# Results: density of states near the Fermi level and formation energy of crystals of four elements

For 8 crystals of four elements, we calculated the density of states near the Fermi level and formation energy with LDA in VASP, and the results are collected below. Unlike the other columns, the mean atomic mass comes straight from the formula rather than from the calculations.

```
crystal     structure  DOS within 0.2 eV of the Fermi level (states/eV per atom)  mean atomic mass (u)  formation energy (eV/atom)
NbAgIrMo         Pmm2                                                      0.764                 122.2                     -0.0025
MnHgTeSe         R-3m                                                      0.569                 115.5                     -0.1284
NiPdPt2Si2       R-3m                                                      0.484                 101.9                     -0.3836
HfReSe2S2       P-6m2                                                      0.440                  97.8                     -0.7315
CaFe2AsP         I4mm                                                      0.439                  51.5                     -0.8879
Zr4HfCN4         R-3m                                                      0.300                  61.1                     -1.9574
La2TiRuO6      P4/mmm                                                      0.269                  52.3                     -3.0755
HfNbCN           P3m1                                                      0.173                  74.4                     -1.3225
```

On the whole, crystals with a higher formation energy also have a higher density of states near the Fermi level, though the trend is not strict. Comparing HfNbCN and Zr4HfCN4 shows an exception. The formation energy is higher for HfNbCN (-1.3225 eV/atom) than for Zr4HfCN4 (-1.9574 eV/atom). The density of states near the Fermi level, however, is lower for HfNbCN (0.173 states/eV per atom) than for Zr4HfCN4 (0.300 states/eV per atom). NbAgIrMo has the highest formation energy in the table, at -0.0025 eV/atom, while La2TiRuO6 has the lowest formation energy, at -3.0755 eV/atom.